Collected here are the density and product of resistivity and mean free path of 11 crystals that contain osmium. None of the values is taken from experiment, since each was obtained in a PBE calculation with VASP 6.6.1.

```
crystal   structure  density (g/cm³)  resistivity × mean free path (×10⁻¹⁶ Ω m²)
Ru3Os          Imm2             14.7                                        5.24
RuOs           C2/m             17.3                                        5.55
RuOs3          Imm2             19.7                                        5.74
LuOs2Si2     I4/mmm             12.3                                       11.70
YOs2Si2      I4/mmm             10.3                                       11.89
LaOs2Si2     I4/mmm             10.6                                       14.98
OsSi      CsCl type             14.0                                       15.27
Al3Os2       I4/mmm             11.0                                       15.71
ZrOs      CsCl type             13.2                                       18.19
TiOs      CsCl type             13.4                                       19.82
HfOs      CsCl type             17.8                                       24.80
```

Across this table, the product of resistivity and mean free path and the density show no clear relation to each other. For the 3 crystals that contain ruthenium, the mean product of resistivity and mean free path is 5.51 ×10⁻¹⁶ Ω m², and for all other crystals in the table it is 16.55 ×10⁻¹⁶ Ω m².